## Crystals with the zinc-blende structure: calculated bulk modulus and Poisson's ratio

The table below summarises the bulk modulus and Poisson's ratio of 16 crystals with the zinc-blende structure. All values were obtained from PBEsol calculations performed in VASP 6.6.1.

| crystal | bulk modulus (GPa) | Poisson's ratio |
|---|---|---|
| FeN | 301.77 | 0.3818 |
| WC | 279.62 | 0.4553 |
| TaC | 238.17 | 0.3479 |
| BeO | 217.18 | 0.2140 |
| AuS | 89.64 | 0.4625 |
| PdTe | 80.98 | 0.4850 |
| CuSe | 80.39 | 0.4401 |
| GaAs | 69.64 | 0.2428 |
| HgS | 60.16 | 0.3808 |
| HgSe | 51.51 | 0.3740 |
| ZnTe | 50.94 | 0.2931 |
| CuI | 49.35 | 0.3431 |
| HgTe | 41.91 | 0.3505 |
| MnSe | 39.99 | 0.3648 |
| MnTe | 31.90 | 0.3652 |
| CaTe | 26.71 | 0.4465 |

Comparison of the bulk modulus with the Poisson's ratio reveals no consistent trend across these crystals. The 5 crystals that contain tellurium have a mean bulk modulus of 46.49 GPa, compared with 134.31 GPa for the remainder.